For each of 6 crystals that contain lutetium, the table shows the maximum zone-centre phonon frequency without LO shift, birefringence, refractive index and mean nearest-neighbour distance. These figures were computed with PBE, using VASP.

| crystal | structure | max. phonon at Γ, no LO shift (cm⁻¹) | birefringence, extraordinary less ordinary index | long-wavelength refractive index | mean nearest-neighbour distance (Å) |
|---|---|---|---|---|---|
| CaLu2S4 | spinel | 327 | 0.00 | 2.233 | 2.6962 |
| LaLuAl2O6 | I-42m | 742 | 0.07 | 2.121 | 2.0020 |
| LuScO3 | P3m1 | 536 | -0.07 | 2.167 | 2.1586 |
| LaLuAl2O6 | R32 | 732 | -0.04 | 2.081 | 1.9915 |
| LuNbO4 | P-4m2 | 621 | -0.43 | 2.587 | 2.0764 |
| LuAlO3 | P3m1 | 767 | -0.10 | 1.932 | 1.9305 |

The mean nearest-neighbour distance is largest for CaLu2S4, at 2.6962 Å, and smallest for LuAlO3, at 1.9305 Å. Crystals with a higher maximum zone-centre phonon frequency without LO shift tend to have a smaller mean nearest-neighbour distance. LaLuAl2O6 (I-42m) and LaLuAl2O6 (R32) go against this. Although LaLuAl2O6 (I-42m) has the higher maximum zone-centre phonon frequency without LO shift of the two (742 cm⁻¹ and 732 cm⁻¹), its mean nearest-neighbour distance of 2.0020 Å is larger than the 1.9915 Å of LaLuAl2O6 (R32).